Shear modulus and maximum zone-centre phonon frequency without LO shift computed for crystals of four elements

For 17 crystals of four elements we compute the shear modulus and maximum zone-centre phonon frequency without LO shift with PBEsol, using VASP 6.6.1, and collect the results in the table below.

| crystal | shear modulus (GPa) | max. phonon at Γ, no LO shift (cm⁻¹) |
|---|---|---|
| AlB2PN2 (I-4m2) | 166.3 | 936.1 |
| Al3BAsP3 (Pmm2) | 51.1 | 619.9 |
| Zn3HgTe2Se2 (Pmm2) | 21.6 | 209.6 |
| BaCaZr2O6 (Fm-3m) | 94.2 | 835.0 |
| ScGaB2N4 (P-42m) | 82.0 | 870.8 |
| SrHfAl2O6 (P4/mmm) | 141.1 | 863.3 |
| NaTlGeF6 (F-43m) | 15.2 | 589.8 |
| Al4GaAs3N2 (I-4m2) | 51.0 | 512.5 |
| InNi2AuBi (P3m1) | 37.0 | 196.4 |
| HfTiSi2S8 (I-4m2) | 46.1 | 597.5 |
| Ga4SbAsP2 (Pmm2) | 43.4 | 336.1 |
| LiCdAuSn (F-43m) | 10.9 | 257.2 |
| AlGaB2As4 (P-42m) | 63.8 | 605.7 |
| Rb2ScInSe4 (I-42m) | 12.4 | 268.7 |
| MgZn2CdS4 (Amm2) | 24.0 | 349.2 |
| MgMnTeSe (Pmm2) | 12.3 | 267.0 |
| Al2GaAsP2 (Cm) | 45.5 | 437.0 |

For the shear modulus, AlB2PN2 marks the upper end of the table at 166.3 GPa, and LiCdAuSn marks the lower end at 10.9 GPa. Crystals with a higher maximum zone-centre phonon frequency without LO shift mostly have a higher shear modulus as well.

One exception concerns NaTlGeF6 and Ga4SbAsP2: NaTlGeF6 has the higher maximum zone-centre phonon frequency without LO shift, 589.8 cm⁻¹ compared with 336.1 cm⁻¹, but its shear modulus, 15.2 GPa, is lower than the 43.4 GPa of Ga4SbAsP2. The mean shear modulus is 99.8 GPa among the 3 crystals that contain nitrogen and 44.2 GPa among the others.